Crystals of space group P4/mmm and their bulk modulus, longitudinal speed of sound and transverse speed of sound

Calculations with PET-OMAD-S in UPET 0.3.1 provided the bulk modulus, longitudinal speed of sound and transverse speed of sound for the 7 crystals of space group P4/mmm in the following table.

| crystal | bulk modulus (GPa) | longitudinal speed of sound (km/s) | transverse speed of sound (km/s) |
|---|---|---|---|
| ZrTiCN | 234.5 | 8.46 | 5.057 |
| Mg4SiGe | 50.8 | 6.30 | 3.876 |
| HfTaC2 | 267.5 | 5.96 | 3.484 |
| TiRu5W4 | 287.4 | 5.45 | 2.776 |
| ZnAgPt2 | 178.0 | 3.95 | 1.796 |
| La2SeS | 62.3 | 3.75 | 1.755 |
| CsBi | 22.5 | 2.50 | 1.563 |

For transverse speed of sound, the extremes are ZrTiCN with 5.057 km/s and CsBi with 1.563 km/s. Without a single exception, ranking the entries by transverse speed of sound gives the same sequence as ranking them by longitudinal speed of sound.